# Calculated lattice parameter a and Poisson's ratio of crystals of space group P6_3mc

This table holds calculated values for 8 crystals of space group P6_3mc. It gives their lattice parameter a and Poisson's ratio. rev-vdW-DF2 in VASP 6.6.1 was used. The mean atomic mass comes from the formula, not from the calculations.

```
crystal  a (Å)  Poisson's ratio  mean atomic mass (u)
In2TeSe  4.208           0.2752                   109
MoTeSe   3.418           0.2056                   101
LaTeCl   4.770           0.3267                   101
Ga2TeSe  3.956           0.2485                    87
MoTeS    3.348           0.2060                    85
TiSe2    3.515           0.2648                    69
TiS2     3.386           0.2564                    37
SiC      3.090           0.1624                    20
```

The Poisson's ratio ranges from 0.1624 for SiC to 0.3267 for LaTeCl. Crystals with a larger lattice parameter a mostly have a higher Poisson's ratio. MoTeSe is an exception. Its lattice parameter a is larger than that of MoTeS (3.418 Å against 3.348 Å). But its Poisson's ratio is lower: 0.2056 against 0.2060.